### Computed mean nearest-neighbour distance and formation energy of crystals that contain hafnium

Here 7 crystals that contain hafnium are listed with mean nearest-neighbour distance and formation energy. These values were calculated in VASP with PBEsol. Unlike the other columns, the mean atomic mass follows directly from the formula.

```
crystal              mean nearest-neighbour distance (Å)  formation energy (eV/atom)  mean atomic mass (u)
ZrHfAl2Au2 (P-62m)                                 2.674                       -0.65                119.60
MgHf2Nb (Pmm2)                                     2.948                        0.20                118.55
HfFeGe (P-62m)                                     2.512                       -0.64                102.32
Zr3HfSe8 (P4/mmm)                                  2.812                       -1.03                 90.33
ZrHf3CN3 (Pmm2)                                    2.252                       -1.77                 85.09
BaHfAl2O6 (R32)                                    1.993                       -2.99                 46.58
Sr3HfMn2O9 (P4/mmm)                                2.067                       -2.71                 46.35
```

The mean nearest-neighbour distance and the formation energy tend to rise together in this table. The tendency fails for Zr3HfSe8 and HfFeGe. The mean nearest-neighbour distance is 2.812 Å for Zr3HfSe8 and 2.512 Å for HfFeGe. The formation energy is -1.03 eV/atom for Zr3HfSe8 and -0.64 eV/atom for HfFeGe, so that of Zr3HfSe8 is lower. Of the crystals in the table, MgHf2Nb has the highest formation energy, at 0.20 eV/atom. The lowest formation energy belongs to BaHfAl2O6, at -2.99 eV/atom.